# Mean nearest-neighbour distance, formation energy and density in crystals of space group P-3m1 from calculations

For 9 crystals of space group P-3m1, the mean nearest-neighbour distance, formation energy and density were calculated with PBEsol. The calculations were done in GPAW 26.7.0. The table shows the results. The mean atomic mass follows from the formula alone. No calculation was needed for it.

```
crystal,mean nearest-neighbour distance (Å),formation energy (eV/atom),density (g/cm³),mean atomic mass (u)
Sr2CaHg3,3.302,-0.57,7.8,136.2
Sn2PbSe3,2.982,-0.47,7.0,113.6
Co2NiSn6,2.631,-0.18,8.5,98.8
Li3LaBi2,2.915,-0.77,6.7,96.3
BaCd2P2,2.752,-0.61,5.7,84.8
Y3Si2I,2.878,-0.91,4.8,75.0
Ni2Ge3,2.453,-0.14,7.8,67.1
ScInCu2O4,1.909,-1.77,5.5,43.9
CaMg2P2,2.642,-0.98,2.4,30.1
```

Ni2Ge3 has a formation energy of -0.14 eV/atom. This is the highest formation energy in the table. ScInCu2O4 has the lowest formation energy, at -1.77 eV/atom. The columns for density and formation energy show a trend. The formation energy mostly increases as the density increases. One exception can be seen when Sr2CaHg3 is compared with Sn2PbSe3. Sr2CaHg3 has the higher density, 7.8 g/cm³ against 7.0 g/cm³. But its formation energy is lower, -0.57 eV/atom against -0.47 eV/atom.